Calculated formation energy and elastic constant C12 for crystals of four elements

This table holds formation energy and elastic constant C12 of 13 crystals of four elements. Each value is a SevenNet-l3i5 result from SevenNet.

| crystal | structure | formation energy (eV/atom) | C12 (GPa) |
|---|---|---|---|
| Al3InSb3As | R3m | −0.1944 | 34.73 |
| Zr3Al3PdIr2 | P-62m | −0.9005 | 154.50 |
| TiAlPtRu | P4mm | −0.9336 | 229.15 |
| LiAlFe4Se8 | F-43m | −0.3951 | 62.85 |
| MgTiInC | P-6m2 | −0.2396 | 60.77 |
| HfNbCN | P4/mmm | −1.1638 | 249.79 |
| Cs2Zn3N2O | P6/mmm | −0.0129 | 82.81 |
| BaSn2PbSe6 | P4/mmm | −0.5058 | 125.54 |
| ScZrTaO6 | P4_2nm | −3.2132 | 171.64 |
| ScGaInN3 | P3m1 | −0.5199 | 159.31 |
| NbCrSi3C5 | P3m1 | −0.0040 | 114.72 |
| Zr2HfGeS8 | P-42m | −1.0425 | 72.17 |
| LuYSc2O6 | P3m1 | −3.4728 | 155.30 |

- Elastic constant C12 and formation energy tend to move in opposite directions. A higher elastic constant C12 usually comes with a lower formation energy.
- The tendency does not always hold. For TiAlPtRu, the elastic constant C12 is higher than for LuYSc2O6 (229.15 GPa against 155.30 GPa), and still its formation energy is higher (−0.9336 eV/atom against −3.4728 eV/atom).
- NbCrSi3C5 has the highest formation energy in the table, −0.0040 eV/atom. LuYSc2O6 has the lowest, −3.4728 eV/atom.